On the Debye temperature, band gap and elastic constant C44 of crystals that contain potassium

The table lists Debye temperature, band gap and elastic constant C44 for 16 crystals that contain potassium, calculated with r2SCAN in the unnamed plane-wave code.

\begin{tabular}{lrrr}
\hline
crystal & elastic Debye temperature (K) & band gap (eV) & C44 (GPa) \\
\hline
KI (rock salt) & 137.1 & 4.6 & 4 \\
K4CdAs2 (R-3m) & 171.6 & 1.0 & 5 \\
K4CdP2 (R-3m) & 200.8 & 1.2 & 6 \\
KCl (rock salt) & 240.9 & 5.8 & 6 \\
K2InAgCl6 (Fm-3m) & 202.5 & 1.5 & 7 \\
K2Na3Cl5 (I4/mmm) & 277.4 & 5.6 & 9 \\
K2WCl6 (Fm-3m) & 176.7 & 0.0 & 11 \\
KSnSb (P6\_3mc) & 187.1 & 0.5 & 15 \\
KClO3 (R3m) & 282.7 & 5.5 & 15 \\
K3NaSe2O8 (P-3m1) & 335.5 & 4.7 & 17 \\
RbKSn2O3 (R-3m) & 274.1 & 1.4 & 17 \\
K3NaS2O8 (P-3m1) & 397.7 & 6.4 & 20 \\
KBiO2 (R-3m) & 315.8 & 1.2 & 35 \\
KTiS2 (P-3m1) & 421.2 & 0.0 & 35 \\
KLaZr2O6 (P4/mmm) & 559.4 & 3.6 & 72 \\
KLaSn2O6 (Fm-3m) & 553.4 & 2.3 & 91 \\
\hline
\end{tabular}

The highest Debye temperature belongs to KLaZr2O6 (559.4 K), the lowest to KI (137.1 K). Broadly, a crystal with a higher elastic constant C44 also has a higher Debye temperature. This does not hold for K2WCl6 and KCl. Although K2WCl6 has the higher elastic constant C44 (11 GPa against 6 GPa), its Debye temperature of 176.7 K is lower than the 240.9 K of KCl. In a further exception, the elastic constant C44 of KSnSb is higher than that of K2Na3Cl5, 15 GPa against 9 GPa, while its Debye temperature is lower, 187.1 K against 277.4 K.